Unnamed-code calculations with PBEsol gave the formation energy, mean nearest-neighbour distance and density of the 10 crystals that contain niobium in the table. The mean atomic mass follows directly from each formula and is not an output of the calculations.

```json
[
  {"crystal": "Ca2NbBiO6", "structure": "Amm2", "mean atomic mass (u)": 47.8, "formation energy (eV/atom)": -2.4304, "mean nearest-neighbour distance (Å)": 1.999, "density (g/cm³)": 3.80},
  {"crystal": "Ba2NbBiO6", "structure": "Amm2", "mean atomic mass (u)": 67.3, "formation energy (eV/atom)": -2.4519, "mean nearest-neighbour distance (Å)": 2.137, "density (g/cm³)": 6.70},
  {"crystal": "TaNbN2", "structure": "Pmma", "mean atomic mass (u)": 75.5, "formation energy (eV/atom)": -1.2879, "mean nearest-neighbour distance (Å)": 2.192, "density (g/cm³)": 12.01},
  {"crystal": "ZrTaNb2N4", "structure": "P4mm", "mean atomic mass (u)": 64.3, "formation energy (eV/atom)": -1.3281, "mean nearest-neighbour distance (Å)": 2.200, "density (g/cm³)": 9.88},
  {"crystal": "Zr2Nb3Si2N3", "structure": "Cm", "mean atomic mass (u)": 55.9, "formation energy (eV/atom)": -1.0252, "mean nearest-neighbour distance (Å)": 2.233, "density (g/cm³)": 6.87},
  {"crystal": "Nb4P4Se3S", "structure": "C2", "mean atomic mass (u)": 63.7, "formation energy (eV/atom)": -0.8477, "mean nearest-neighbour distance (Å)": 2.490, "density (g/cm³)": 6.32},
  {"crystal": "Ti3Nb3Si4", "structure": "Amm2", "mean atomic mass (u)": 53.5, "formation energy (eV/atom)": -0.8143, "mean nearest-neighbour distance (Å)": 2.498, "density (g/cm³)": 5.84},
  {"crystal": "Ta3Nb3Fe7", "structure": "R3m", "mean atomic mass (u)": 93.3, "formation energy (eV/atom)": -0.2064, "mean nearest-neighbour distance (Å)": 2.537, "density (g/cm³)": 11.47},
  {"crystal": "TaNbSi2", "structure": "R-3m", "mean atomic mass (u)": 82.5, "formation energy (eV/atom)": -0.1698, "mean nearest-neighbour distance (Å)": 2.549, "density (g/cm³)": 8.26},
  {"crystal": "TaNbPd2", "structure": "Pmma", "mean atomic mass (u)": 121.7, "formation energy (eV/atom)": -0.3310, "mean nearest-neighbour distance (Å)": 2.684, "density (g/cm³)": 12.51}
]
```

Crystals with a higher formation energy tend to have a larger mean nearest-neighbour distance. Not every pair fits. Although the formation energy of Ca2NbBiO6 is higher than that of Ba2NbBiO6 (-2.4304 eV/atom, -2.4519 eV/atom), its mean nearest-neighbour distance, 1.999 Å, is smaller than the 2.137 Å of Ba2NbBiO6. The mean nearest-neighbour distance ranges from 1.999 Å for Ca2NbBiO6 to 2.684 Å for TaNbPd2.